Values of lattice parameter a and density were computed with WC in ABINIT for 7 crystals of space group P3m1 that contain nitrogen. They are listed below.

| crystal | a (Å) | density (g/cm³) |
|---|---|---|
| GaIn3N4 | 3.45 | 6.72 |
| GaBN2 | 2.88 | 5.25 |
| GaAlN2 | 3.15 | 4.73 |
| InBN2 | 3.05 | 6.11 |
| ScBN2 | 3.05 | 3.48 |
| In3BN4 | 3.34 | 6.46 |
| AlBN2 | 2.84 | 3.33 |

- For most crystals in the table, a larger lattice parameter a corresponds to a higher density.
- This does not hold for GaAlN2 and InBN2: GaAlN2 has the larger lattice parameter a of the two, 3.15 Å compared with 3.05 Å, while its density of 4.73 g/cm³ is lower than the 6.11 g/cm³ of InBN2.
- The largest lattice parameter a in the table is that of GaIn3N4, 3.45 Å, and the smallest is that of AlBN2, 2.84 Å.
- In the series AlBN2 2.84 Å, GaBN2 2.88 Å, InBN2 3.05 Å, one element is replaced by the next one down its group, and the lattice parameter a increases at every step.
- The 3 crystals that contain indium have a mean lattice parameter a of 3.28 Å. For the others, the mean is 2.98 Å.